Using VASP 6.6.1 with PBEsol, I obtained bulk modulus, static permittivity, mean nearest-neighbour distance and Poisson's ratio for 8 crystals of space group Cmm2. These are listed in the table.

```
crystal,bulk modulus (GPa),static relative permittivity,mean nearest-neighbour distance (Å),Poisson's ratio
Zr2GeSnO8,207.1,32.52,1.984,0.296
HfGe2SnO8,214.4,18.20,1.930,0.280
HfSiSn2O8,221.4,14.97,1.909,0.285
SiGeSn2O8,217.8,14.43,1.874,0.274
Zn3PbSe2S2,48.1,14.12,2.416,0.367
Mg2ZnCdSe2S2,57.8,8.39,2.426,0.353
Mg3CdSe2S2,53.7,7.63,2.495,0.362
NbAg3Te2S2,28.3,7.19,2.452,0.286
```

On the whole, a larger mean nearest-neighbour distance goes with a lower bulk modulus in this table. An exception is HfSiSn2O8: its mean nearest-neighbour distance (1.909 Å) is larger than that of SiGeSn2O8 (1.874 Å), yet its bulk modulus (221.4 GPa) is higher than that of SiGeSn2O8 (217.8 GPa).

Whether every crystal listed here can actually be made is not settled by calculations of this kind. Some are known only on paper.